I used LAMMPS with EAM to calculate the volume per atom and density of 11 crystals that contain platinum. The table collects the results.

| crystal | structure | volume per atom (Å³) | density (g/cm³) |
|---|---|---|---|
| Al2CuPt | P-3m1 | 16.7 | 7.8 |
| TiCuPt | half-Heusler | 16.1 | 10.5 |
| Ta8Ni3Pt | I4/m | 16.0 | 15.7 |
| Pd3Pt | P-6m2 | 14.8 | 14.4 |
| CuPt8 | I4/mmm | 14.5 | 20.6 |
| NiCu7Ag2Pt2 | Pmmm | 12.9 | 11.9 |
| Fe3CoPt2 | P3m1 | 12.5 | 13.6 |
| NiPt | WC type | 12.5 | 16.8 |
| Fe3Co2Pt | P-3m1 | 11.5 | 11.6 |
| Fe3CoNi6Pt2 | Pm | 11.4 | 11.8 |
| FeNi6Pt | Cmcm | 11.1 | 11.3 |

There is no clear tendency linking the density with the volume per atom among these crystals. The density follows from two quantities, the mean atomic mass and the volume per atom. Dividing the first (in u) by the second (in Å³) and multiplying by 1.6605 yields g/cm³. In this table the highest density belongs to CuPt8, with 20.6 g/cm³, and the lowest density to Al2CuPt, with 7.8 g/cm³.